Point defects in crystals that contain zirconium, calculated maximum shift of a host atom and defect formation energy

The table below lists maximum shift of a host atom and defect formation energy for 9 point defects in crystals that contain zirconium, calculated with PET-OMat-S in UPET.

```
crystal       crystal structure                                             defect  max. shift of a host atom (Å)  defect formation energy (eV)
ZrSi2Ge2SnN8                 Pm  Si-on-Ge antisite (site 2 of 2), cell of 28 atoms                          0.120                          −2.2
ZrHfTi2O8                    P2                   H interstitial, cell of 37 atoms                          0.402                           0.2
Zr3CN                       R3c                        C vacancy, cell of 29 atoms                          0.108                           1.5
Zr4Al2CN                  P-3m1                       Al vacancy, cell of 31 atoms                          0.059                           2.4
ZrHf5TiN7                   R3m          N vacancy (site 7 of 7), cell of 41 atoms                          0.141                           3.0
ZrHfV4                    F-43m                       Hf vacancy, cell of 23 atoms                          0.159                           3.2
ZrHf2TiSi4                   Pm         Hf vacancy (site 1 of 2), cell of 31 atoms                          0.086                           3.4
ZrRuO4                     Cmmm                       Zr vacancy, cell of 23 atoms                          0.271                           9.8
ZrSiO4                   I4_1/a                       Zr vacancy, cell of 23 atoms                          0.246                          16.3
```

- The largest maximum shift of a host atom in the table belongs to the H interstitial in ZrHfTi2O8 at 0.402 Å, the smallest to the Al vacancy in Zr4Al2CN at 0.059 Å.
- Knowing maximum shift of a host atom gives no clear indication of defect formation energy for these crystals.
- The 3 crystals that contain oxygen have a mean maximum shift of a host atom of 0.306 Å. The others average 0.112 Å.

Only neutral defects are considered. The atoms involved are exchanged with the pure elements.